**Effective electron mass and band gap of sheets that contain antimony**

A table of 6 sheets that contain antimony is given below, with the effective electron mass and band gap of each. These quantities were computed with PBEsol, and Quantum ESPRESSO 7.5 was used for the calculations.

```
crystal     electron mass (mₑ)  band gap (eV)
HgSbS3                    0.35          1.228
In2SbBr                   0.44          1.087
In2SbI                    0.09          1.069
In2SbCl                   0.27          0.965
In2SbF                    0.04          0.667
Hg2Sb2Se5S                0.15          0.667
```

Of all crystals in the table, In2SbBr has the largest effective electron mass, 0.44 mₑ, while In2SbF has the smallest effective electron mass, 0.04 mₑ. In general, the band gap tends to be larger where the effective electron mass is larger. This is a tendency, not a strict rule. The trend does not hold everywhere. Compared with HgSbS3, In2SbBr has a larger effective electron mass (0.44 mₑ against 0.35 mₑ), but its band gap is smaller (1.087 eV against 1.228 eV).